We calculated mean nearest-neighbour distance and ionisation energy for 7 sheets that contain platinum with r2SCAN in VASP, and the results are collected in the table below.

```
crystal        mean nearest-neighbour distance (Å)  ionisation energy (eV)
Pt2SnS6                                       2.41                    6.44
Pt2SnTe6                                      2.72                    4.92
PtS2                                          2.39                    6.64
Pt3Se4S2                                      2.44                    6.02
Pt2SnTe2Se2S2                                 2.51                    5.82
Pt2SnSe6                                      2.53                    5.75
PtSnSe4                                       2.55                    5.78
```

Sorting by ionisation energy mostly sorts by mean nearest-neighbour distance in reverse: crystals with a higher ionisation energy generally show a smaller mean nearest-neighbour distance. PtSnSe4 and Pt2SnSe6 are a case where it does not hold. PtSnSe4 has 5.78 eV for ionisation energy and Pt2SnSe6 has 5.75 eV, yet the mean nearest-neighbour distance of PtSnSe4 is larger, at 2.55 Å against 2.53 Å. The 4 crystals that contain sulfur have a mean ionisation energy of 6.23 eV, against 5.48 eV for the rest.